Here I have collected product of resistivity and mean free path and density of states near the Fermi level for 11 crystals of two elements. All values were calculated with PBEsol, using GPAW.

```json
[
  {"crystal": "ScAg (CsCl type)", "resistivity × mean free path (×10⁻¹⁶ Ω m²)": 10.16, "DOS within 0.2 eV of the Fermi level (states/eV per atom)": 0.83},
  {"crystal": "AlIr (CsCl type)", "resistivity × mean free path (×10⁻¹⁶ Ω m²)": 22.82, "DOS within 0.2 eV of the Fermi level (states/eV per atom)": 0.23},
  {"crystal": "CuIr (P4/mmm)", "resistivity × mean free path (×10⁻¹⁶ Ω m²)": 4.38, "DOS within 0.2 eV of the Fermi level (states/eV per atom)": 1.49},
  {"crystal": "WP2 (C2/m)", "resistivity × mean free path (×10⁻¹⁶ Ω m²)": 27.46, "DOS within 0.2 eV of the Fermi level (states/eV per atom)": 0.27},
  {"crystal": "Ta2W (I4/mmm)", "resistivity × mean free path (×10⁻¹⁶ Ω m²)": 6.10, "DOS within 0.2 eV of the Fermi level (states/eV per atom)": 0.92},
  {"crystal": "Nb2Mo3 (R-3m)", "resistivity × mean free path (×10⁻¹⁶ Ω m²)": 7.12, "DOS within 0.2 eV of the Fermi level (states/eV per atom)": 0.57},
  {"crystal": "BeCo (CsCl type)", "resistivity × mean free path (×10⁻¹⁶ Ω m²)": 4.76, "DOS within 0.2 eV of the Fermi level (states/eV per atom)": 0.93},
  {"crystal": "Al4Cu (I4/m)", "resistivity × mean free path (×10⁻¹⁶ Ω m²)": 6.87, "DOS within 0.2 eV of the Fermi level (states/eV per atom)": 0.36},
  {"crystal": "PtRu (WC type)", "resistivity × mean free path (×10⁻¹⁶ Ω m²)": 5.07, "DOS within 0.2 eV of the Fermi level (states/eV per atom)": 1.36},
  {"crystal": "AuSn (CsCl type)", "resistivity × mean free path (×10⁻¹⁶ Ω m²)": 7.54, "DOS within 0.2 eV of the Fermi level (states/eV per atom)": 0.42},
  {"crystal": "LiAl (Fd-3m)", "resistivity × mean free path (×10⁻¹⁶ Ω m²)": 30.82, "DOS within 0.2 eV of the Fermi level (states/eV per atom)": 0.18}
]
```

- There is a tendency for the product of resistivity and mean free path to go down as the density of states near the Fermi level goes up, with some exceptions.
- ScAg and Al4Cu go against this tendency. ScAg has the higher density of states near the Fermi level (0.83 states/eV per atom against 0.36 states/eV per atom), yet its product of resistivity and mean free path is larger (10.16 ×10⁻¹⁶ Ω m² against 6.87 ×10⁻¹⁶ Ω m²).
- Taking the 3 crystals that contain aluminium separately, their mean product of resistivity and mean free path comes to 20.17 ×10⁻¹⁶ Ω m², while the others average 9.07 ×10⁻¹⁶ Ω m².